Elastic constant C11, density and Young's modulus for crystals of space group R-3m

The following table contains calculated elastic constant C11, density and Young's modulus for 14 crystals of space group R-3m. All calculations used PET-OMat-S and were run in UPET.

```json
[
  {"crystal": "Hf3TaC4", "C11 (GPa)": 486.72, "density (g/cm³)": 13.05, "Young's modulus (GPa)": 441.4},
  {"crystal": "Ta5Al2C3", "C11 (GPa)": 354.76, "density (g/cm³)": 11.90, "Young's modulus (GPa)": 310.7},
  {"crystal": "Ni3Pb2", "C11 (GPa)": 148.33, "density (g/cm³)": 11.49, "Young's modulus (GPa)": 96.1},
  {"crystal": "TaVC2", "C11 (GPa)": 522.31, "density (g/cm³)": 10.43, "Young's modulus (GPa)": 449.0},
  {"crystal": "Co3Rh", "C11 (GPa)": 361.05, "density (g/cm³)": 9.75, "Young's modulus (GPa)": 263.2},
  {"crystal": "Co2Ni4Pd", "C11 (GPa)": 326.08, "density (g/cm³)": 9.41, "Young's modulus (GPa)": 231.4},
  {"crystal": "AlGaPt", "C11 (GPa)": 150.01, "density (g/cm³)": 9.09, "Young's modulus (GPa)": 69.0},
  {"crystal": "Fe2Co4AgSi", "C11 (GPa)": 319.41, "density (g/cm³)": 8.47, "Young's modulus (GPa)": 202.2},
  {"crystal": "Pb5TeSe2S2", "C11 (GPa)": 75.04, "density (g/cm³)": 7.72, "Young's modulus (GPa)": 60.1},
  {"crystal": "NiPdGe4", "C11 (GPa)": 127.74, "density (g/cm³)": 7.34, "Young's modulus (GPa)": 69.3},
  {"crystal": "CoAuSi4", "C11 (GPa)": 205.26, "density (g/cm³)": 6.67, "Young's modulus (GPa)": 73.4},
  {"crystal": "Sn5Se4S", "C11 (GPa)": 78.03, "density (g/cm³)": 5.75, "Young's modulus (GPa)": 58.8},
  {"crystal": "Sr10As5Br4Cl", "C11 (GPa)": 55.07, "density (g/cm³)": 3.97, "Young's modulus (GPa)": 37.6},
  {"crystal": "Na6SeC", "C11 (GPa)": 30.56, "density (g/cm³)": 1.72, "Young's modulus (GPa)": 11.6}
]
```

The density and the Young's modulus are positively correlated in this set, in that a higher density usually goes together with a higher Young's modulus. Ta5Al2C3 and TaVC2 depart from this trend: Ta5Al2C3 has the higher density (11.90 g/cm³ against 10.43 g/cm³), yet its Young's modulus is lower (310.7 GPa against 449.0 GPa). The same departure from the trend is seen for Ni3Pb2 and Co3Rh: the density is higher for Ni3Pb2 (11.49 g/cm³) than for Co3Rh (9.75 g/cm³), but the Young's modulus of Ni3Pb2 (96.1 GPa) is lower than that of Co3Rh (263.2 GPa). Across the table, the density is highest for Hf3TaC4 (13.05 g/cm³) and lowest for Na6SeC (1.72 g/cm³). Taking the 3 entries that contain tantalum separately, we obtain a mean density of 11.79 g/cm³, against 7.40 g/cm³ for the rest of the table.